Below are the surface energy, density of states near the Fermi level, mean nearest-neighbour distance and work function of 7 films with (001) faces. None of these numbers are measured. They come from r2SCAN calculations done in VASP 6.6.1.

```
crystal        crystal structure    film  surface energy (J/m²)  DOS within 0.2 eV of the Fermi level (states/eV per atom)  mean nearest-neighbour distance (Å)  work function (eV)
AlAs(001)              rock salt  10.5 Å                   0.43                                                        0.4                               2.5487                4.96
PtGe(001)                   Pnma   9.1 Å                   1.22                                                        0.4                               2.4837                4.78
HfMo2Si6(001)               C222   6.5 Å                   2.15                                                        0.5                               2.5223                4.14
ZrTi2N3(001)                Immm   4.6 Å                   3.19                                                        0.5                               2.1243                3.41
HfNi2Si(001)                Pmma  12.1 Å                   2.65                                                        0.7                               2.4046                4.02
Ti2AlCu(001)              P2_1/m  15.0 Å                   2.56                                                        1.2                               2.6207                4.12
La(001)                      fcc  20.6 Å                   0.74                                                        1.7                               3.6465                2.71
```

La(001) has the largest mean nearest-neighbour distance, at 3.6465 Å, while ZrTi2N3(001) has the smallest, at 2.1243 Å. The mean nearest-neighbour distance and the surface energy broadly run in opposite directions here. A larger mean nearest-neighbour distance usually means a lower surface energy, though not in every case. Ti2AlCu(001) and PtGe(001) are a case where the trend breaks. Although Ti2AlCu(001) has the larger mean nearest-neighbour distance, at 2.6207 Å versus 2.4837 Å, its surface energy is higher, at 2.56 J/m² versus 1.22 J/m².